Calculated distance to the site's neighbours and substitution energy for point defects in crystals that contain selenium

For 11 point defects in crystals that contain selenium we computed the distance to the site's neighbours and substitution energy with r2SCAN+D3(BJ) in VASP 6.6.1, and the results are collected in the table.

```
crystal,crystal structure,defect,mean distance to neighbours (Å),substitution energy (eV)
HfWTe2Se2,P-6m2,"As-doped, cell of 24 atoms",2.592,0.61
Sn3Se4S2,P-3m1,"Cl-doped, cell of 36 atoms",2.775,-0.64
InSe,P6_3/mmc,"Lu-doped, cell of 32 atoms",2.747,-1.41
Ga2TeSe,P-6m2,"Cl-doped, cell of 32 atoms",2.569,0.15
Se,P3_121,"I-doped, cell of 27 atoms",2.756,0.91
WMoSeS3,P3m1,"Fe-doped, cell of 24 atoms",2.353,3.24
NbWSe3S,P3m1,"V-doped, cell of 24 atoms",2.496,-0.34
WMoSe2S2,P-6m2,"Te-doped, cell of 24 atoms",2.693,1.01
WMo3Se5S3,P3m1,"Cl-doped, cell of 36 atoms",2.529,1.17
NbMoSe2S2,P-6m2,"P-doped, cell of 24 atoms",2.446,2.18
GaSe,P-6m2,"W-doped, cell of 32 atoms",2.442,4.05
```

The substitution energy spans the range from −1.41 eV for Lu-doped InSe to 4.05 eV for W-doped GaSe. The distance to the site's neighbours and the substitution energy broadly run against each other here. Where the distance to the site's neighbours is larger, the substitution energy is mostly lower. Compare Te-doped WMoSe2S2 with V-doped NbWSe3S. Although Te-doped WMoSe2S2 has a larger distance to the site's neighbours (2.693 Å versus 2.496 Å), its substitution energy is higher (1.01 eV versus −0.34 eV). The distance to the site's neighbours of Lu-doped InSe (2.747 Å) is very close to that of I-doped Se (2.756 Å), while the substitution energy is clearly different: −1.41 eV for Lu-doped InSe and 0.91 eV for I-doped Se. Averaged over the 4 crystals that contain molybdenum, the substitution energy is 1.90 eV. For the remaining crystals the average is 0.48 eV. All defects here carry no charge. Their energies are given for atoms exchanged with the pure elements.